## The lattice parameter c and elastic constant C11 of crystals of space group P-6 that contain nitrogen, as calculated

The following table holds calculated values of the lattice parameter c and elastic constant C11 for 6 crystals of space group P-6 that contain nitrogen. The calculations were done with PET-OMat-S+D3(BJ) in UPET 0.3.1.

```
crystal    c (Å)  C11 (GPa)
Si3Ge3N8  2.9997        336
Ti3Si3N8  3.0370        239
Hf3Si3N8  3.1451        186
Zr3Si3N8  3.1462        124
Ge3Sn3N8  3.2500        132
V3In3N8   3.2856         95
```

The elastic constant C11 is highest for Si3Ge3N8 (336 GPa) and lowest for V3In3N8 (95 GPa). A tendency can be seen for the elastic constant C11 to be lower where the lattice parameter c is larger. This does not hold for Ge3Sn3N8 and Zr3Si3N8. The lattice parameter c of Ge3Sn3N8 is larger (3.2500 Å against 3.1462 Å), but its elastic constant C11 is higher, at 132 GPa against 124 GPa.